### Formation energy and band gap across crystals that contain tellurium

Here we report the formation energy and band gap for 10 crystals that contain tellurium, all calculated with r2SCAN using VASP.

```
crystal              formation energy (eV/atom)  band gap (eV)
Th2SiGeTe2 (P4/nmm)                     −1.0782            0.0
CuSbTe2 (R-3m)                          −0.0088            0.0
ZnGeTe2 (P4/mmm)                        −0.1219            0.0
La2Te2S (P-3m1)                         −1.8899            1.5
SnPb4TeS4 (R3m)                         −0.5767            0.6
Pb4TeSeS2 (Pmmm)                        −0.5846            0.4
CaLa2Te4 (I-42d)                        −1.8742            1.6
Ba2CdTe3 (Pnma)                         −1.5919            1.9
HgSnTeS (Pmm2)                          −0.1803            0.0
GeBi2Te2Se2 (R-3m)                       0.0274            0.0
```

For the 3 crystals that contain germanium, the band gap averages 0.0 eV, compared with 0.9 eV for the rest. Crystals with a larger band gap mostly have a lower formation energy. SnPb4TeS4 breaks the pattern relative to Th2SiGeTe2. Its band gap is larger (0.6 eV against 0.0 eV), while its formation energy is higher (−0.5767 eV/atom against −1.0782 eV/atom).